# Results for phosphorus vacancies: maximum shift of a host atom and defect formation energy

Calculations with PET-MAD-S 1.6 in UPET 0.3.1 provided the maximum shift of a host atom and defect formation energy of the 8 phosphorus vacancies collected in the following table.

```
crystal	crystal structure	defect	max. shift of a host atom (Å)	defect formation energy (eV)
Hf3Si3P8	Imm2	P vacancy (site 3 of 4), cell of 27 atoms	0.571	0.5
CaAg2P2	I4/mmm	P vacancy, cell of 24 atoms	0.221	0.6
WP2	Cmc2_1	P vacancy (4-fold site), cell of 35 atoms	0.213	2.2
Al3In2P5	R3m	P vacancy (site 4 of 5), cell of 29 atoms	0.370	2.3
Zn3P2	P4_2/nmc	P vacancy (site 3 of 3), cell of 39 atoms	0.366	2.6
GaIn2As2P	P3m1	P vacancy, cell of 23 atoms	0.741	2.9
Al2Ga4Sb3P3	P-4m2	P vacancy (next to 2 Al and 2 Ga), cell of 23 atoms	1.090	3.2
NbP	I4_1md	P vacancy, cell of 35 atoms	0.053	3.9
```

Among the crystals in the table, the P vacancy in NbP has the highest defect formation energy, at 3.9 eV, and the P vacancy in Hf3Si3P8 has the lowest defect formation energy, at 0.5 eV. The values given here reveal no systematic dependence of the defect formation energy on the maximum shift of a host atom.

Energies are given for neutral defects, with the pure elements serving as the reference for atoms added or removed.